The table lists the shear modulus and minimum optical phonon frequency of 11 crystals that contain copper. We calculate all values with PBEsol in SIESTA.

```
crystal,structure,shear modulus (GPa),min. optical phonon at Γ (cm⁻¹)
GaTlCu2S4,I-42m,26,52.8
LiCuAg,Imma,36,47.0
Cu3IO,Pm-3m,8,-79.7
TiAlCoCu,P4mm,71,155.8
LiCuPd,Imma,49,28.2
ScGaCu2S4,I-42m,14,59.6
LiCuPt,Imma,59,34.5
CaCuSe2,P4/mmm,17,-45.0
NiCu6Pt,P4/mmm,65,108.0
CuPd3,Pmmm,56,91.2
CuRh3,Pmmm,122,138.1
```

TiAlCoCu has the highest minimum optical phonon frequency in the table (155.8 cm⁻¹), and Cu3IO has the lowest minimum optical phonon frequency (-79.7 cm⁻¹). A higher minimum optical phonon frequency mostly goes with a higher shear modulus in this set. One exception is ScGaCu2S4: its minimum optical phonon frequency is higher than that of LiCuPd (59.6 cm⁻¹ against 28.2 cm⁻¹), yet its shear modulus is lower (14 GPa against 49 GPa).

Negative values in the table stand for imaginary frequencies. Where one appears, the structure does not remain stable in this form.